The table lists the mean nearest-neighbour distance and density of states near the Fermi level of 18 single layers that contain sulfur. All values were calculated with PBE in VASP.

```
crystal        mean nearest-neighbour distance (Å)  DOS within 0.2 eV of the Fermi level (states/eV per atom)
NbWTe2S2                                    2.5387                                                      0.616
ZrPtTe2S2                                   2.5528                                                      0.295
NbMo2SeS5                                   2.4352                                                      0.360
PtMoTe2S2                                   2.5092                                                      0.733
Ta4ReS10                                    2.4477                                                      0.485
V2TeSeS2                                    2.4370                                                      0.434
TaSnSe2S2                                   2.5677                                                      0.413
TaNb2VS8                                    2.4355                                                      0.561
Ti2Si2TeSe3S4                               2.4145                                                      0.267
ZnAl2S4                                     2.2770                                                      0.153
W2SnSeS5                                    2.4561                                                      0.230
HfVSe3S                                     2.5101                                                      0.448
Mo4Te7S                                     2.6866                                                      0.296
NbSnSe3S                                    2.5559                                                      0.411
Ti2Sn2TeSe4S3                               2.5443                                                      0.223
MoS2                                        2.4105                                                      0.480
AlInTe2S                                    2.7260                                                      0.291
Ta3Se5S                                     2.5512                                                      0.793
```

The density of states near the Fermi level does not tell us much about the mean nearest-neighbour distance in this table. There is no clear pattern. In the table, the mean nearest-neighbour distance ranges from 2.2770 Å for ZnAl2S4 to 2.7260 Å for AlInTe2S. So AlInTe2S has the largest mean nearest-neighbour distance and ZnAl2S4 the smallest mean nearest-neighbour distance.